Calculations with PBE in GPAW gave the density and volume per atom listed here for 7 crystals that contain nickel. The mean atomic mass is not a calculated result but follows from the formula.

| crystal | density (g/cm³) | volume per atom (Å³) | mean atomic mass (u) |
|---|---|---|---|
| InNiCuSb (P2_1) | 8.286 | 17.98 | 89.7 |
| Hf2TaNiSi4 (Pm) | 9.379 | 15.69 | 88.6 |
| Al8Co2NiPt (P422) | 5.498 | 14.79 | 49.0 |
| TiNiIr2Si4 (Pm) | 8.792 | 14.24 | 75.4 |
| NiGe (Pnma) | 7.962 | 13.69 | 65.7 |
| NiRu (Cmmm) | 10.411 | 12.74 | 79.9 |
| NiB (CsCl type) | 7.236 | 7.97 | 34.8 |

NiRu has the highest density, 10.411 g/cm³, while Al8Co2NiPt has the lowest, 5.498 g/cm³. Across the table, the density tends to be higher in crystals whose mean atomic mass is higher. InNiCuSb and NiRu go against this tendency. The mean atomic mass of InNiCuSb is higher (89.7 u against 79.9 u), yet its density is lower: 8.286 g/cm³ against 10.411 g/cm³. The lower density of InNiCuSb compared with NiRu comes from the room its atoms take up. Its volume per atom is 17.98 Å³ against 12.74 Å³, which more than offsets the heavier atoms of InNiCuSb, since density is mass over volume per atom.